# Crystals of three elements compared by mean nearest-neighbour distance, Fermi velocity and density of states near the Fermi level

The table collects PBE+D3(BJ) results from CP2K for the mean nearest-neighbour distance, Fermi velocity and density of states near the Fermi level of 7 crystals of three elements.

| crystal | mean nearest-neighbour distance (Å) | mean Fermi velocity (×10⁵ m/s) | DOS within 0.2 eV of the Fermi level (states/eV per atom) |
|---|---|---|---|
| GaAlSb2 (R-3m) | 2.849 | 8.74 | 0.55 |
| GaAlAs2 (R-3m) | 2.633 | 7.35 | 0.49 |
| AgAu2Sb (P-6m2) | 2.777 | 8.18 | 0.45 |
| MgCuSn (half-Heusler) | 2.687 | 10.66 | 0.32 |
| Hg2AsF (P3m1) | 2.513 | 6.17 | 0.31 |
| Hg2AsBr (P3m1) | 2.765 | 6.51 | 0.30 |
| CdGeP2 (R3m) | 2.372 | 3.51 | 0.26 |

The Fermi velocity mostly increases along with the mean nearest-neighbour distance: a larger mean nearest-neighbour distance usually comes with a higher Fermi velocity. Compared with MgCuSn, AgAu2Sb has a larger mean nearest-neighbour distance (2.777 Å against 2.687 Å) but a lower Fermi velocity (8.18 ×10⁵ m/s against 10.66 ×10⁵ m/s), contrary to the trend. The largest mean nearest-neighbour distance belongs to GaAlSb2, with 2.849 Å. At the other end, the mean nearest-neighbour distance of CdGeP2 is smallest, with 2.372 Å.